The formation energy and density in this table belong to 10 crystals of two elements and result from calculations with TPSS in VASP.

\begin{tabular}{lrrr}
\hline
crystal & structure & formation energy (eV/atom) & density (g/cm³) \\
\hline
Be2Sn & antifluorite & 0.580 & 4.606 \\
SiPb3 & R3m & 0.500 & 7.348 \\
LiBi & NiAs type & -0.224 & 7.788 \\
BaSi2 & CdI2 type & -0.410 & 4.259 \\
SnS & rock salt & -0.469 & 5.098 \\
TaN & zinc blende & -0.607 & 12.048 \\
TaS & NiAs type & -0.703 & 11.495 \\
Sc6O & P-31m & -0.867 & 3.285 \\
MgSe & P6\_3mc & -1.341 & 3.204 \\
HfO2 & Pbca & -3.573 & 8.886 \\
\hline
\end{tabular}

The formation energy and the density show no clear relation in this table. Of all entries, TaN shows the highest density (12.048 g/cm³) and MgSe the lowest (3.204 g/cm³).